## Crystals of space group Pmm2 that contain antimony: computed lattice parameter a and density

The table below lists the lattice parameter a and density of 14 crystals of space group Pmm2 that contain antimony, calculated with PBE+D3 in CP2K 2026.2. No calculation is needed for the mean atomic mass, which is fixed by the formula of each crystal.

```
crystal       a (Å)  density (g/cm³)  mean atomic mass (u)
AlInSbP      4.2274            4.436                  73.6
Al3BSb2As2   4.0271            4.247                  60.6
GaInSbAs     4.3372            5.388                  95.3
In3Bi2Sb     4.8441            8.023                 147.4
AlGaSbP      4.1279            4.160                  62.4
AlGaSbAs     4.2168            4.602                  73.3
GaIn3SbAs3   4.3473            5.415                  95.1
In2Ag4SnSb   4.5476            8.518                 112.7
Al3InSb2As2  4.2732            4.401                  73.6
AlBSbP       3.4853            4.151                  47.6
AlGaSbN      3.2767            5.174                  58.1
Al4Sb3P      4.2557            3.854                  63.0
Al4SbAsP2    4.0388            3.268                  45.8
In4B4Sb5As3  3.9611            5.753                  83.5
```

In terms of lattice parameter a, In3Bi2Sb comes out on top with 4.8441 Å, and AlGaSbN at the bottom with 3.2767 Å. A higher mean atomic mass mostly goes together with a larger lattice parameter a in this table. An exception is found for In4B4Sb5As3 and Al4Sb3P: In4B4Sb5As3 has the higher mean atomic mass of the two (83.5 u against 63.0 u), yet its lattice parameter a is smaller (3.9611 Å against 4.2557 Å). A further exception is found for AlGaSbN and Al4SbAsP2: AlGaSbN has the higher mean atomic mass of the two (58.1 u against 45.8 u), yet its lattice parameter a is smaller (3.2767 Å against 4.0388 Å). Of the crystals listed, 7 contain indium. Their mean lattice parameter a is 4.3626 Å, against 3.9183 Å for the remainder.